The values of effective electron mass and band gap in this table are calculated, not measured. They come from PBEsol runs in FLEUR MaX-R8.1 for 13 crystals that contain potassium. PBE was used for the preceding structure relaxation. Unlike the other columns, the mean atomic mass follows directly from the formula.

| crystal | structure | mean atomic mass (u) | electron mass (mₑ) | band gap (eV) |
|---|---|---|---|---|
| K2NaGaP2 | Ibam | 38.8 | 0.2 | 1.226 |
| KInTe2 | I4/mcm | 102.3 | 0.3 | 0.958 |
| KBiO2 | R-3m | 70.0 | 0.3 | 0.859 |
| KNaO | half-Heusler | 26.0 | 0.4 | 1.632 |
| KNaCl2 | P-3m1 | 33.2 | 0.4 | 4.755 |
| KZnF3 | cubic perovskite | 32.3 | 0.4 | 3.577 |
| KNaZn2F6 | Fm-3m | 30.7 | 0.4 | 3.389 |
| K2NaAlF6 | Fm-3m | 24.2 | 0.5 | 6.711 |
| KLaTi2O6 | Fm-3m | 37.0 | 0.6 | 1.706 |
| CsKTeCl6 | F-43m | 56.9 | 0.7 | 2.611 |
| Cs2KScH6 | Fm-3m | 35.6 | 0.8 | 2.676 |
| KNbO3 | R3m | 36.0 | 0.9 | 2.410 |
| KLi2AuO2 | I4mm | 47.0 | 1.2 | 2.630 |

In this table, the mean atomic mass tends to be lower where the band gap is larger. Cs2KScH6 has a larger band gap than KNaO, at 2.676 eV against 1.632 eV. Yet its mean atomic mass is higher, at 35.6 u against 26.0 u. The mean band gap is 4.559 eV for the 3 crystals that contain fluorine. It is 2.146 eV for the remaining ones.